# Germanium vacancies compared by maximum shift of a host atom and outward shift of the neighbours

Calculations with PBE in the unnamed code provided the maximum shift of a host atom and outward shift of the neighbours of 13 germanium vacancies, which are summarized in the table below.

| crystal | crystal structure | defect | max. shift of a host atom (Å) | mean outward shift of neighbours (Å) |
|---|---|---|---|---|
| FeCu2GeS4 | I-42m | Ge vacancy, cell of 31 atoms | 0.110 | 0.04 |
| Si3Ge3N8 | Pm | Ge vacancy (site 2 of 3), cell of 41 atoms | 0.204 | 0.04 |
| Ge5SnN8 | Pm | Ge vacancy (site 1 of 5), cell of 27 atoms | 0.151 | −0.04 |
| NiPtSiGe | Pm | Ge vacancy (8-fold site), cell of 31 atoms | 0.215 | −0.06 |
| Si4Ge3Sn | P3m1 | Ge vacancy (site 2 of 3), cell of 31 atoms | 0.203 | −0.14 |
| SiGe | wurtzite | Ge vacancy, cell of 35 atoms | 0.332 | −0.26 |
| SiGe6 | R-3m | Ge vacancy (site 6 of 6), cell of 55 atoms | 0.325 | −0.29 |
| SiGe7 | P-43m | Ge vacancy (next to 4 Ge), cell of 63 atoms | 0.306 | −0.30 |
| Si4GeSn3 | P2 | Ge vacancy, cell of 31 atoms | 0.668 | −0.32 |
| SiGe2Pb | Pmn2_1 | Ge vacancy (next to 1 Pb and 3 Si), cell of 31 atoms | 2.070 | −0.45 |
| Ge4Se7S | C2 | Ge vacancy (next to 4 Se), cell of 35 atoms | 1.042 | −0.63 |
| CaZn4CdGe2 | R-3m | Ge vacancy, cell of 31 atoms | 0.648 | −0.65 |
| Si4Ge5Sn | I-4m2 | Ge vacancy (site 1 of 3), cell of 29 atoms | 2.442 | −0.65 |

There is a general tendency for the outward shift of the neighbours to be smaller in crystals whose maximum shift of a host atom is larger. Against this trend, the Ge vacancy in SiGe2Pb has a larger maximum shift of a host atom than the Ge vacancy in CaZn4CdGe2 (2.070 Å versus 0.648 Å), and still the outward shift of the neighbours of the Ge vacancy in SiGe2Pb is larger: −0.45 Å against −0.65 Å.